The table lists volume per atom, elastic constant C33 and elastic constant C13 for 13 crystals that contain indium, calculated with PET-OMat-S in UPET.

```
crystal      structure  volume per atom (Å³)  C33 (GPa)  C13 (GPa)
V3In3N8            P-6                15.168        216         74
Y2AlInN4         P-4m2                15.234        106        103
InCu9Sn2         P-6m2                15.522        134         87
In2NiAu           P3m1                20.064        114         62
YInN2            P-3m1                13.889        297         79
In3Sn           I4/mmm                27.651         42         36
GaIn5As3P3        P3m1                27.083        113         26
In2Ni2Pd          P3m1                16.934        197         63
Al2In3Sb4As        R3m                32.515         84         23
Li2InPb       P6_3/mmc                25.607         50         -1
AlGa2In3As6       P3m1                26.652        112         25
In2S3             R-3c                22.928        101         46
In3Co2Ni         P-3m1                15.420        206         72
```

The largest volume per atom belongs to Al2In3Sb4As (32.515 Å³), the smallest to YInN2 (13.889 Å³). Crystals with a higher elastic constant C13 mostly have a smaller volume per atom. An exception: In3Sn has a higher elastic constant C13 than Li2InPb (36 GPa against -1 GPa), while its volume per atom is larger (27.651 Å³ against 25.607 Å³). Averaged over the 3 crystals that contain arsenic, the volume per atom is 28.750 Å³. The remaining crystals average 18.842 Å³.